### Gap between filled and empty levels and maximum shift of a host atom across point defects in crystals that contain oxygen

Using VASP with r2SCAN, we computed the gap between filled and empty levels and maximum shift of a host atom of 9 point defects in crystals that contain oxygen. The table summarizes the results.

| crystal | crystal structure | defect | gap between filled and empty levels (eV) | max. shift of a host atom (Å) |
|---|---|---|---|---|
| MgO | rock salt | Mg vacancy, cell of 31 atoms | 0.00 | 0.096 |
| Y2TaNbO8 | C2 | O vacancy (site 1 of 4), cell of 23 atoms | 1.23 | 0.100 |
| ZrHfTi2O8 | P2 | Hf-on-Ti antisite (site 1 of 2), cell of 24 atoms | 3.56 | 0.136 |
| WMoO6 | P4/n | Mo vacancy, cell of 31 atoms | 0.47 | 0.176 |
| GeSn3O8 | R-3 | Sn vacancy, cell of 23 atoms | 0.33 | 0.293 |
| SrTiO3 | cubic perovskite | Ti vacancy, cell of 34 atoms | 0.00 | 0.294 |
| La2TaNbO8 | P2 | Ta interstitial, cell of 25 atoms | 0.23 | 0.299 |
| Mg2Zr3O8 | P6_3mc | O interstitial, cell of 27 atoms | 4.08 | 0.427 |
| ZrTiPb2O6 | Pmm2 | Ti interstitial, cell of 31 atoms | 0.43 | 0.867 |

Comparing gap between filled and empty levels with maximum shift of a host atom across the table reveals no clear pattern. In this set, the maximum shift of a host atom is largest for the Ti interstitial in ZrTiPb2O6 (0.867 Å) and smallest for the Mg vacancy in MgO (0.096 Å).